**Calculated formation energy, density and volume per atom of crystals that contain niobium**

The table lists the formation energy, density and volume per atom of 9 crystals that contain niobium, calculated with HSE06 in the unnamed code.

| crystal | structure | formation energy (eV/atom) | density (g/cm³) | volume per atom (Å³) |
|---|---|---|---|---|
| TiTa8NbMo2 | P-1 | -0.0653 | 14.05 | 17.537 |
| Hf2Nb2CN3 | P4mm | -1.3357 | 11.02 | 11.245 |
| TaNb3B4 | Pm-3m | -0.7480 | 8.67 | 12.044 |
| Ti2NbMoN2 | Imm2 | -0.9704 | 6.96 | 12.430 |
| Hf5NbB4 | P4/m | -0.5056 | 11.95 | 14.294 |
| Zr3TiNb2N6 | C2/m | -1.5547 | 7.42 | 11.029 |
| Nb3Rh | Pm-3n | -0.3883 | 9.41 | 16.831 |
| NbV5Ni2 | P-4m2 | -0.0822 | 7.46 | 12.945 |
| Nb4C3N | Fmm2 | -0.4990 | 7.83 | 11.181 |

There is a general tendency for the formation energy to be higher in crystals where the volume per atom is larger. An exception appears with Ti2NbMoN2, whose volume per atom of 12.430 Å³ exceeds that of Nb4C3N (11.181 Å³). Its formation energy, -0.9704 eV/atom, is nevertheless lower than that of Nb4C3N, -0.4990 eV/atom.

Among the 4 crystals that contain nitrogen, the volume per atom averages 11.471 Å³. The other crystals average 14.730 Å³. Across the table the volume per atom ranges from 11.029 Å³ for Zr3TiNb2N6 to 17.537 Å³ for TiTa8NbMo2.